## Crystals of space group Imma that contain fluorine: lattice parameter b and lattice parameter a

Listed here are 16 crystals of space group Imma that contain fluorine together with their lattice parameter b and lattice parameter a. The values come from PBE+U calculations run in VASP 6.6.1. Unlike the other columns, the mean atomic mass is taken from the formula, not calculated.

| crystal | b (Å) | mean atomic mass (u) | a (Å) |
|---|---|---|---|
| Tl2Fe2F7 | 10.79 | 59 | 7.942 |
| CsNiPtF6 | 8.25 | 56 | 7.288 |
| KFeAuF5 | 7.63 | 48 | 5.941 |
| KFePtF5 | 7.44 | 48 | 6.432 |
| VZnAg2F7 | 10.65 | 42 | 7.484 |
| VMnAg2F7 | 10.84 | 41 | 7.656 |
| CsMgMnF6 | 7.75 | 36 | 7.253 |
| RbCoNiF6 | 7.35 | 35 | 7.277 |
| NaCdNi2F7 | 7.41 | 35 | 7.251 |
| CrNiCu2F7 | 10.54 | 34 | 7.507 |
| KNi2F5 | 7.33 | 31 | 6.094 |
| Na2GaFeF7 | 10.60 | 28 | 7.281 |
| Na2FeCoF7 | 10.47 | 27 | 7.335 |
| Li2FeNiF7 | 10.36 | 24 | 7.316 |
| Na2MgFeF7 | 10.40 | 24 | 7.279 |
| Li2ScMnF7 | 10.79 | 22 | 7.777 |

- In most cases, a crystal whose lattice parameter a is larger also has a larger lattice parameter b.
- The trend does not hold for RbCoNiF6 and KFeAuF5. Although RbCoNiF6 has a larger lattice parameter a (7.277 Å versus 5.941 Å), its lattice parameter b is smaller, at 7.35 Å compared with 7.63 Å.
- The 3 crystals that contain potassium have a mean lattice parameter a of 6.156 Å, while the others have a mean of 7.434 Å.